# Calculated formation energy and volume per atom of crystals of space group Pm that contain germanium

The following table holds the formation energy and volume per atom of 9 crystals of space group Pm that contain germanium. All values come from calculations with PET-OMAD-S in UPET.

```
crystal      formation energy (eV/atom)  volume per atom (Å³)
ZrTi3Si2Ge2                       -0.80                 15.78
Pd4SiGe3                          -0.54                 15.49
Ge2SiN4                           -0.54                 11.71
HfSiGe3SnN8                       -0.44                 13.30
Si5Ge3                             0.01                 20.90
Si2GeSn                            0.08                 23.93
SiGeSn2                            0.09                 27.58
Si7GeSn4                           0.10                 24.48
Si5GeSb8                           0.37                 31.32
```

In most cases a higher formation energy comes with a larger volume per atom. A case that does not fit is the comparison of HfSiGe3SnN8 (formation energy -0.44 eV/atom, volume per atom 13.30 Å³) with ZrTi3Si2Ge2 (formation energy -0.80 eV/atom, volume per atom 15.78 Å³), where the higher formation energy is accompanied by a smaller volume per atom. The formation energy spans from -0.80 eV/atom for ZrTi3Si2Ge2 to 0.37 eV/atom for Si5GeSb8.